Maximum shift of a host atom, defect formation energy and outward shift of the neighbours of point defects in crystals that contain lanthanum

Below you'll find maximum shift of a host atom, defect formation energy and outward shift of the neighbours for 8 point defects in crystals that contain lanthanum. These are calculated values. I used MACE with MACE-MPA-0.

```
crystal,crystal structure,defect,max. shift of a host atom (Å),defect formation energy (eV),mean outward shift of neighbours (Å)
Ba2LaCu3O6,P4/mmm,"Ba vacancy, cell of 23 atoms",0.297,6.292,0.00
LaCu7O12,Im-3,"La-on-Cu antisite (6-fold site), cell of 40 atoms",0.264,-4.840,0.26
La2InNi2,P4/mbm,"Ni-on-In antisite, cell of 30 atoms",0.229,1.219,-0.06
LaTlSe2,R-3m,"La vacancy, cell of 27 atoms",0.357,6.913,0.36
SrLaGaO4,I4mm,"Ga vacancy, cell of 34 atoms",0.305,6.840,0.11
Sr2LaRuO6,R-3,"La-on-Sr antisite, cell of 30 atoms",0.126,-1.832,-0.11
LaZnPd2,P6_3/mmc,"La vacancy, cell of 31 atoms",0.271,3.477,-0.03
La3YO6,P3m1,"O vacancy (site 4 of 6), cell of 29 atoms",0.220,5.850,0.17
```

Crystals with a larger maximum shift of a host atom mostly have a higher defect formation energy as well. It's a tendency, not a rule. The La-on-Cu antisite in LaCu7O12 and the O vacancy in La3YO6 go against this. The La-on-Cu antisite in LaCu7O12 has the larger maximum shift of a host atom of the two (0.264 Å against 0.220 Å), but its defect formation energy is lower: -4.840 eV against 5.850 eV. The La-on-Sr antisite in Sr2LaRuO6 has the smallest maximum shift of a host atom here, 0.126 Å. At the other end is the La vacancy in LaTlSe2, with 0.357 Å.

The energies are for neutral defects, with atoms exchanged with the pure elements.